Computed lattice parameter a and formation energy of crystals of space group R3m that contain arsenic

Each row of the table is one of 6 crystals of space group R3m that contain arsenic. The columns hold lattice parameter a and formation energy, and these were computed in SIESTA 5.4.2 with vdW-DF-C09.

| crystal | a (Å) | formation energy (eV/atom) |
|---|---|---|
| GaInSbAs | 4.3470 | −0.08 |
| In7As3P4 | 4.2549 | −0.17 |
| Al8SbAs2P5 | 3.9864 | −0.49 |
| Al7As3P4 | 3.9590 | −0.54 |
| Ga7As3P4 | 3.9501 | −0.34 |
| GaBAs2 | 3.7125 | 0.02 |

The lattice parameter a is largest for GaInSbAs (4.3470 Å) and smallest for GaBAs2 (3.7125 Å). Put the formation energy column next to the lattice parameter a column and no pattern appears. In this set there is no clear link between them.